Below are the lattice parameter a and electron–phonon coupling constant of 6 crystals of space group Immm that contain rhodium. We calculated them with PBEsol, using the unnamed plane-wave code.

```
crystal  a (Å)  electron–phonon coupling λ
PtRh2     2.71                        0.41
PdRh2     2.71                        0.42
Rh2Ir     2.68                        0.38
Rh2Ru     2.67                        0.39
NiRh2     2.65                        0.35
Cu2Rh     2.59                        0.24
```

Crystals with a larger electron–phonon coupling constant tend to have a larger lattice parameter a as well. The rule is not strict. Rh2Ru is an exception. Its electron–phonon coupling constant is larger than that of Rh2Ir (0.39 against 0.38). Yet its lattice parameter a is smaller: 2.67 Å against 2.68 Å.